### Computed density and mean nearest-neighbour distance for crystals that contain silicon

Below are 11 crystals that contain silicon. The density and mean nearest-neighbour distance in the table come from HISS calculations run in the unnamed plane-wave code.

```
crystal       structure  density (g/cm³)  mean nearest-neighbour distance (Å)
Cd2SiO4          I4/mmm              7.3                               1.9113
HfTa2SiC4          P3m1              9.6                               2.0037
CoSi2          fluorite              5.2                               2.2805
Be2Si      antifluorite              2.1                               2.2820
PdSi2              Pnnm              5.8                               2.3817
Ru2SiGe            P2_1              9.5                               2.3859
Nb2NiSi2           Immm              7.2                               2.3964
Nb2CuSi2           Immm              7.1                               2.4442
Mo3Si             Pm-3n              9.2                               2.4931
NbSi2              Fddd              5.7                               2.5233
ZrTaSi             Fmmm              9.6                               2.6642
```

For this set, knowing the mean nearest-neighbour distance tells you little about the density.